The elastic constant C44 and minimum direct gap of 11 crystals that contain zirconium were computed at the PBE level with CP2K 2026.2. The table below gives the results.

| crystal | structure | C44 (GPa) | minimum direct gap (eV) |
|---|---|---|---|
| ZrCoP | half-Heusler | 74.51 | 1.987 |
| ZrHfO4 | P-4m2 | 0.97 | 4.389 |
| ZrSnO3 | cubic perovskite | 60.22 | 1.744 |
| Rb2Zr2O5 | P4/mmm | 34.34 | 1.907 |
| ZrTiPd2Sn2 | P-4m2 | 55.36 | 0.513 |
| ZrCoAs | half-Heusler | 75.37 | 1.893 |
| PbZrO3 | cubic perovskite | 66.78 | 2.377 |
| Lu2Zr2O7 | Fd-3m | 78.78 | 2.462 |
| ZrSeO | P4/nmm | 86.28 | 0.601 |
| CaZrO3 | cubic perovskite | 64.56 | 3.622 |
| ZrCdN2 | R-3m | 19.55 | 2.121 |

No clear relation between the elastic constant C44 and the minimum direct gap appeared in this table.